This memo covers 11 crystals of four elements. For each, volume per atom, density, minimum direct gap and formation energy were calculated with PBE+D3(BJ), using VASP.

| crystal | structure | volume per atom (Å³) | density (g/cm³) | minimum direct gap (eV) | formation energy (eV/atom) |
|---|---|---|---|---|---|
| Al2BiPO8 | P222 | 15.49 | 3.770 | 1.769 | -1.768 |
| MgCdSeS | P3m1 | 25.33 | 4.060 | 1.458 | -0.984 |
| MgZnI2Br2 | Pmm2 | 33.43 | 4.166 | 2.526 | -1.184 |
| NbCuSe2O7 | Cmcm | 13.46 | 4.784 | 0.267 | -1.267 |
| InAgP2O6 | C2 | 13.12 | 4.819 | 1.744 | -1.534 |
| NbAgSe2O7 | Cmcm | 14.06 | 5.054 | 1.544 | -1.316 |
| Y4TeSeO4 | C2/m | 18.08 | 5.750 | 1.640 | -3.107 |
| NbAuSe2O7 | Cmcm | 14.20 | 5.953 | 0.769 | -1.182 |
| ZrHf2Se3S3 | P3m1 | 22.91 | 6.293 | 0.932 | -1.508 |
| Bi2As4Te8Se | Cm | 28.66 | 7.020 | 0.277 | -0.088 |
| Bi3SbTe5Se | Cm | 32.21 | 7.556 | 0.156 | -0.222 |

In most cases, a larger minimum direct gap goes with a lower density. An exception: InAgP2O6 has a larger minimum direct gap than MgCdSeS (1.744 eV, 1.458 eV), but a higher density (4.819 g/cm³, 4.060 g/cm³). The 8 crystals that contain selenium have a mean minimum direct gap of 0.880 eV. The others average 2.013 eV.